**Titanium vacancies in crystals that contain oxygen: defect formation energy, outward shift of the neighbours and maximum shift of a host atom**

For 10 titanium vacancies in crystals that contain oxygen, the defect formation energy, outward shift of the neighbours and maximum shift of a host atom were computed at the PET-OMat-S level with UPET. The table gives the results.

<table>
<tr><th>crystal</th><th>crystal structure</th><th>defect</th><th>defect formation energy (eV)</th><th>mean outward shift of neighbours (Å)</th><th>max. shift of a host atom (Å)</th></tr>
<tr><td>Ti2O</td><td>CdI2 type</td><td>Ti vacancy, cell of 26 atoms</td><td>2.2</td><td>0.071</td><td>0.071</td></tr>
<tr><td>Ti2CO</td><td>R-3m</td><td>Ti vacancy, cell of 27 atoms</td><td>3.4</td><td>0.085</td><td>0.126</td></tr>
<tr><td>HfTi2N2O</td><td>I4mm</td><td>Ti vacancy (next to 5 N and 1 O), cell of 29 atoms</td><td>1.3</td><td>0.061</td><td>0.138</td></tr>
<tr><td>KLaTi2O6</td><td>P4/mmm</td><td>Ti vacancy, cell of 39 atoms</td><td>14.1</td><td>0.138</td><td>0.253</td></tr>
<tr><td>TiO2</td><td>Pnnm</td><td>Ti vacancy, +1.5% biaxial strain in the (100) plane, cell of 47 atoms</td><td>14.1</td><td>0.227</td><td>0.303</td></tr>
<tr><td>Li2TiO3</td><td>Immm</td><td>Ti vacancy, cell of 29 atoms</td><td>14.1</td><td>0.193</td><td>0.369</td></tr>
<tr><td>BaTiO3</td><td>Cmm2</td><td>Ti vacancy, +2.4% biaxial strain in the (110) plane, cell of 29 atoms</td><td>13.3</td><td>0.304</td><td>0.424</td></tr>
<tr><td>BaSrTi2O6</td><td>R3m</td><td>Ti vacancy (site 2 of 2), cell of 29 atoms</td><td>13.6</td><td>0.233</td><td>0.476</td></tr>
<tr><td>BaSr2Ti2SnO9</td><td>P3m1</td><td>Ti vacancy (site 2 of 2), cell of 29 atoms</td><td>14.2</td><td>0.173</td><td>0.589</td></tr>
<tr><td>ZrTiO4</td><td>Pnc2</td><td>Ti vacancy, cell of 23 atoms</td><td>15.1</td><td>0.403</td><td>0.638</td></tr>
</table>

The Ti vacancy in ZrTiO4 reaches the largest maximum shift of a host atom in the table (0.638 Å), while the Ti vacancy in Ti2O has the smallest (0.071 Å). In most pairs of crystals, the one with the larger maximum shift of a host atom also has the larger outward shift of the neighbours.

The Ti vacancy in BaSr2Ti2SnO9 and the Ti vacancy in TiO2 go against this tendency. The Ti vacancy in BaSr2Ti2SnO9 has the larger maximum shift of a host atom (0.589 Å against 0.303 Å), yet its outward shift of the neighbours, 0.173 Å, is smaller than that of the Ti vacancy in TiO2, 0.227 Å. Among the 3 crystals that contain barium, the maximum shift of a host atom averages 0.496 Å. Outside this group the average is 0.271 Å.

Each defect is neutral, and its energy assumes atoms are exchanged with the pure elements.